This table holds density and volume per atom of 15 crystals that contain selenium, all worked out by calculation in VASP with PBE+D3(BJ).

```
crystal             density (g/cm³)  volume per atom (Å³)
Li2H2SeO (Pm)                  2.60                  11.8
W2Se3S (P2/m)                  9.15                  19.3
Nb2SeS3 (P-3m1)                5.17                  19.3
Hf2W2SeS7 (Pm)                 7.32                  19.4
MoSnSe2S2 (R3m)                5.80                  20.8
Mo4Te3Se3S2 (Pm)               7.07                  20.9
WMoTe2SeS (P3m1)               8.48                  21.1
WMoTe2SeS (Pmn2_1)             8.34                  21.4
As2Te2Se (C2/m)                6.28                  25.6
InAuSe2 (P3m1)                 6.97                  28.0
In4Se3S (Pmn2_1)               5.26                  28.8
InSbTe2Se (R3m)                6.53                  29.0
Bi2TeSeS (P2_1/m)              7.50                  29.1
Sb4SeS3I4 (Pm)                 5.52                  29.3
GaIn5Te2Se4 (P3m1)             5.56                  30.3
```

Knowing the density of a crystal in this table says little about its volume per atom. To get the density, divide the mean atomic mass by the volume per atom. If these are in u and Å³, a factor of 1.6605 converts the result to g/cm³. The density ranges from 2.60 g/cm³ for Li2H2SeO to 9.15 g/cm³ for W2Se3S. Among the crystals, the 4 that contain tungsten average 8.32 g/cm³ in density. The others average 5.84 g/cm³.